MACE was used to calculate the elastic constant C33, mean nearest-neighbour distance, elastic constant C13 and elastic constant C11 of 11 crystals of space group R3m with MACE-MPA-0, and the results were entered in the table.

```
crystal       C33 (GPa)  mean nearest-neighbour distance (Å)  C13 (GPa)  C11 (GPa)
NaAgIBr              31                                 2.98      14.13       19.9
KAgO                 38                                 2.49      27.72       36.4
GaAuTe2              63                                 2.69      24.55       51.5
AlAgSeS              70                                 2.34      37.51       61.5
Zn5Te4S              92                                 2.59      25.96       77.5
Mg2Zn3Se5            97                                 2.52      30.45       83.4
GaIn6P7             123                                 2.55      41.96      113.0
Zr3Sn2Pb5O15        168                                 2.14      65.61      208.7
YSc2In2N5           340                                 2.32      83.48      324.4
HfTaAl4C5           345                                 2.06     114.04      419.5
HfV4CN4             447                                 2.08     192.19      371.3
```

- The largest mean nearest-neighbour distance was calculated for NaAgIBr, at 2.98 Å, and the smallest mean nearest-neighbour distance for HfTaAl4C5, at 2.06 Å.
- The crystals with the larger mean nearest-neighbour distance generally had the lower elastic constant C13.
- Compared with KAgO, GaIn6P7 had a larger mean nearest-neighbour distance, 2.55 Å against 2.49 Å, but a higher elastic constant C13, 41.96 GPa against 27.72 GPa, contrary to the tendency.
- For HfTaAl4C5 the mean nearest-neighbour distance came to 2.06 Å and for HfV4CN4 to 2.08 Å, almost the same, yet the elastic constant C13 was 114.04 GPa for HfTaAl4C5 and 192.19 GPa for HfV4CN4.